Computed mean nearest-neighbour distance and minimum direct gap across crystals that contain nitrogen

Collected below are 14 crystals that contain nitrogen and their mean nearest-neighbour distance and minimum direct gap, each value the result of an r2SCAN+D4 calculation in the unnamed code.

```
crystal            mean nearest-neighbour distance (Å)  minimum direct gap (eV)
MgBe2N2 (P-3m1)                                 1.8452                      5.9
CsCN (Amm2)                                     1.8643                      5.7
Si3N4 (P31c)                                    1.7237                      5.4
SiC2N4 (Pn-3m)                                  1.2671                      4.8
CuBC4N4 (P-43m)                                 1.2713                      3.6
CaMg2N2 (P-3m1)                                 2.2061                      2.8
Ga3AlN4 (C2/m)                                  2.0619                      2.3
KBeN (Cmce)                                     2.0470                      2.1
HC4BrN (P-1)                                    1.3416                      1.7
Ga5InN6 (P3m1)                                  1.9507                      1.2
Al2In3N5 (I-4m2)                                2.0295                      0.9
Al2PN (Pmn2_1)                                  2.0121                      0.7
GaBPN (P-6m2)                                   1.8386                      0.4
H6C14SN2OF2 (P-1)                               1.2372                      0.4
```

As for mean nearest-neighbour distance and minimum direct gap, the table gives no sign that one tracks the other. For minimum direct gap, the 3 crystals that contain gallium average 1.3 eV, against 3.1 eV for the others.